Crystals that contain yttrium: calculated Young's modulus, elastic constant C13 and transverse speed of sound

This memo covers 13 crystals that contain yttrium. For each one the table gives the Young's modulus, elastic constant C13 and transverse speed of sound, calculated with MACE-MPA-0 in MACE.

```
crystal        structure  Young's modulus (GPa)  C13 (GPa)  transverse speed of sound (km/s)
YPbPTe            P4/mmm                     66      20.78                             1.969
YInS2                R3m                     42      12.76                             1.972
LuYBiP               R3m                     84      61.08                             2.005
La2YO2            I4/mmm                     47      15.48                             2.011
Y4P2S3             P-6m2                     67      37.09                             2.576
Y6AlGaN8            P3m1                     96      82.82                             2.723
CaY2CrO6             R-3                     99      37.72                             2.805
YAlIn2N4             I-4                    126     105.16                             2.932
YScIn2O6              R3                    163     102.01                             3.284
YIn2N3             P-3m1                    202      77.82                             3.301
YAlInN3             P3m1                    180      89.62                             3.301
YMn6Si2Ge2Sn2     P6/mmm                    191      58.44                             3.311
YAlN2             P4/mmm                    274     101.65                             4.790
```

No crystal in the table exceeds YAlN2 in transverse speed of sound (4.790 km/s), and none falls below YPbPTe (1.969 km/s). In general, a higher transverse speed of sound goes with a higher Young's modulus in this set, with some exceptions. An example against the trend: YInS2 has a higher transverse speed of sound than YPbPTe, 1.972 km/s compared with 1.969 km/s, and still a lower Young's modulus, 42 GPa compared with 66 GPa.